## Calculated effective hole mass and effective electron mass for crystals that contain cobalt

The workflow computed effective hole mass and effective electron mass for 14 crystals that contain cobalt. It used PBEsol as the method and VASP 6.6.1 as the program. The results are collected in the following table. Calculations of this kind do not establish that a crystal can be made. Some of the crystals here exist only on paper.

| crystal | structure | hole mass (mₑ) | electron mass (mₑ) |
|---|---|---|---|
| Zr2Co2BiSb | P-4m2 | 1.25 | 1.62 |
| Zr4Co4Bi3Sb | P-43m | 1.19 | 1.61 |
| Co4SbAs3S4 | R3 | 0.49 | 3.44 |
| ZnCoSiO4 | Imma | 3.44 | 2.27 |
| ZrCoBi | half-Heusler | 1.19 | 1.61 |
| Hf4CoIr3Sb4 | P-43m | 0.35 | 1.79 |
| LiCoSeO | R3m | 3.35 | 1.90 |
| MgAl4CoO8 | F-43m | 4.00 | 2.86 |
| NbCoSi | half-Heusler | 0.55 | 0.21 |
| CoSbS | P2_13 | 0.48 | 6.34 |
| NaLiCo2O4 | R-3m | 3.68 | 1.28 |
| Nb4Co4Si3Ge | P-43m | 0.55 | 0.22 |
| Ti4Co3IrSb4 | P-43m | 0.72 | 1.76 |
| MgZnCo4O8 | F-43m | 3.07 | 0.79 |

The effective hole mass does not follow the effective electron mass in any clear way here.